For 8 crystals of space group P3m1, we collect here the minimum direct gaps as calculated with G0W0@PBE using VASP. The crystal structures had been relaxed beforehand with PBE. The mean atomic mass in the table requires no calculation, since it follows from the formula.

| crystal | minimum direct gap (eV) | mean atomic mass (u) |
|---|---|---|
| SiC | 3.83 | 20.05 |
| YAl3N4 | 3.64 | 28.23 |
| CaZnO2 | 2.87 | 34.36 |
| Al2GaP3 | 2.89 | 36.10 |
| ZrHfTiO6 | 3.44 | 45.95 |
| Ca2Zn2SeS3 | 2.64 | 48.26 |
| LaAgSO | 0.91 | 73.71 |
| MgZnTe2 | 2.15 | 86.22 |

There is a general trend for the mean atomic mass to be lower where the minimum direct gap is larger. ZrHfTiO6 does not fit this tendency: its minimum direct gap is larger than that of CaZnO2 (3.44 eV against 2.87 eV), yet its mean atomic mass is higher (45.95 u against 34.36 u). At one end of the range sits SiC, with a minimum direct gap of 3.83 eV. At the other end is LaAgSO, with 0.91 eV.